Computed layer spacing and band gap, sheets that contain selenium

Entries: 11 sheets that contain selenium. Columns: layer spacing and band gap, as calculated with rVV10 in VASP.

| crystal | form | layer spacing (Å) | band gap (eV) |
|---|---|---|---|
| InSbSe3 | 2 layers | 9.424 | 0.429 |
| MoSeS | 5 layers | 6.404 | 0.000 |
| HfSe2 | 4 layers | 6.355 | 0.440 |
| Hf2SeS3 | 3 layers | 5.972 | 0.879 |
| GeSnSe2 | 5 layers | 5.765 | 0.000 |
| PtSe2 | 2 layers | 5.326 | 0.312 |
| SbSe2 | 4 layers | 4.994 | 0.613 |
| MoTeSe | 2 layers | 6.866 | 0.630 |
| TiSnSe4 | 4 layers | 6.070 | 0.000 |
| TiSeS | 2 layers | 5.975 | 0.000 |
| GaInSe2 | 2 layers | 5.032 | 1.051 |

Across these entries the band gap and the layer spacing vary without a clear pattern between them.